### Computed change in volume per atom, distance to the site's neighbours and maximum gap near the Fermi level for a set of nitrogen-doped crystals

This table reports calculated change in volume per atom, distance to the site's neighbours and maximum gap near the Fermi level for 14 nitrogen-doped crystals. All values come from PBEsol calculations performed in VASP.

```
crystal    crystal structure                                                                defect  change in volume (%)  mean distance to neighbours (Å)  max. gap near the Fermi level (eV)
ZnS              zinc blende                                             N-doped, cell of 32 atoms                −3.280                             1.95                                1.99
PtS                 P4_2/mmc    N-doped, +1.5% biaxial strain in the (001) plane, cell of 32 atoms                −1.196                             2.12                                0.50
TaNbV2O10                 P4                                             N-doped, cell of 28 atoms                 0.830                             1.87                                0.85
Li3ClO                 Pm-3m                                             N-doped, cell of 40 atoms                 1.381                             1.98                                3.71
TiO2                P4_2/mnm    N-doped, −1.2% biaxial strain in the (001) plane, cell of 24 atoms                 0.429                             1.97                                1.26
SiC                   P6_3mc                                             N-doped, cell of 48 atoms                −0.466                             1.92                                1.27
SiBi12O20                I23                                             N-doped, cell of 33 atoms                 0.733                             2.24                                2.07
Nb2O5                   Pbam                                             N-doped, cell of 28 atoms                 5.758                             1.96                                1.22
MgZnO2                  Amm2  N-doped, −0.5% biaxial strain in the (10-10) plane, cell of 32 atoms                 0.034                             2.02                                1.21
C                   P6_3/mmc                                             N-doped, cell of 48 atoms                −0.302                             1.56                                2.79
Si6GeC5                   R3                                             N-doped, cell of 48 atoms                −3.566                             1.93                                1.38
Mg2SO                 P4/mmm    N-doped, +0.5% biaxial strain in the (001) plane, cell of 32 atoms                −1.768                             2.17                                3.08
ZrSiC2                   R3m                                             N-doped, cell of 28 atoms                −0.707                             1.97                                1.18
Ca6PtO8                Fm-3m                                             N-doped, cell of 60 atoms                 0.495                             2.36                                1.75
```

The largest change in volume per atom in the table belongs to N-doped Nb2O5, with 5.758 %. At the other end of the range lies N-doped Si6GeC5, with −3.566 %. Taken across the table, change in volume per atom and distance to the site's neighbours vary without any evident pattern between them. The 8 crystals that contain oxygen have a mean change in volume per atom of 0.987 %, compared with −1.586 % for the remaining ones.